### Calculated density, minimum direct gap and volume per atom of crystals of space group R3m that contain germanium

Listed below are 12 crystals of space group R3m that contain germanium with their density, minimum direct gap and volume per atom. All values were computed with r2SCAN using VASP 6.6.1. It should be kept in mind that such calculations do not establish whether these crystals can all be made. Some exist only on paper.

\begin{tabular}{lrrr}
\hline
crystal & density (g/cm³) & minimum direct gap (eV) & volume per atom (Å³) \\
\hline
GePbTeS & 6.6 & 1.01 & 27.8 \\
GeSn3Se4 & 5.7 & 0.23 & 27.1 \\
Ge2TeSe & 5.7 & 0.81 & 25.7 \\
GeSnSeS & 5.1 & 0.43 & 24.7 \\
Si6GeSn & 3.4 & 0.42 & 22.0 \\
SiGe & 3.9 & 1.07 & 21.4 \\
Si4Ge & 3.0 & 1.61 & 20.6 \\
Zr4NiPt3Ge4 & 9.5 & 1.44 & 18.9 \\
Hf4NiPt3Ge4 & 12.3 & 1.51 & 18.5 \\
Ti4NiPt3Ge4 & 9.2 & 1.34 & 16.9 \\
LuGe3H3O6 & 4.3 & 2.56 & 14.5 \\
HfSiGe4N8 & 7.0 & 2.35 & 10.3 \\
\hline
\end{tabular}

Where the minimum direct gap is larger, the volume per atom is mostly smaller. An exception is GePbTeS. With a larger minimum direct gap than Si6GeSn (1.01 eV and 0.42 eV), it has the larger volume per atom (27.8 Å³ and 22.0 Å³).